Minimum direct gaps of crystals with the wurtzite structure

Below are minimum direct gaps of 10 crystals with the wurtzite structure. None of the values is measured. They were computed in VASP 6.6.1 with G0W0@PBE. These calculations start from structures relaxed with LDA. The mean atomic mass is not a calculated result. It follows from the formula.

```
crystal  minimum direct gap (eV)  mean atomic mass (u)
SnC                          1.7                    65
GaSb                         0.7                    96
InP                          1.4                    73
ZnSe                         2.7                    72
AlN                          6.0                    20
AlAs                         2.7                    51
ZnO                          2.1                    41
BN                          10.3                    12
GaN                          3.3                    42
SiC                          5.1                    20
```

The trend is negative. A larger minimum direct gap usually comes with a lower mean atomic mass. The trend fails for ZnSe and ZnO. By minimum direct gap, ZnSe is ahead: 2.7 eV against 2.1 eV. By mean atomic mass, the result is higher for ZnSe: 72 u against 41 u.